**Crystals of space group P4/nmm: calculated Young's modulus and maximum zone-centre phonon frequency without LO shift**

For 8 crystals of space group P4/nmm, the Young's modulus and maximum zone-centre phonon frequency without LO shift were calculated with PBEsol using the unnamed code and are given below.

| crystal | Young's modulus (GPa) | max. phonon at Γ, no LO shift (cm⁻¹) |
|---|---|---|
| HfTiN2 | 429 | 631.5 |
| YMnC | 134 | 564.5 |
| HfTaN | 226 | 523.5 |
| TaNbC2 | 537 | 637.2 |
| LiMgBi | 52 | 331.4 |
| NiAg2Sn | 86 | 203.4 |
| BaGa2 | 50 | 172.6 |
| ZrTiSi | 175 | 356.9 |

TaNbC2 shows the highest maximum zone-centre phonon frequency without LO shift in the table, 637.2 cm⁻¹, while BaGa2 shows the lowest, 172.6 cm⁻¹. The maximum zone-centre phonon frequency without LO shift and the Young's modulus tend to rise together: a higher maximum zone-centre phonon frequency without LO shift usually comes with a higher Young's modulus. YMnC does not follow this tendency: its maximum zone-centre phonon frequency without LO shift is higher than that of HfTaN (564.5 cm⁻¹ compared with 523.5 cm⁻¹), yet its Young's modulus is lower (134 GPa compared with 226 GPa).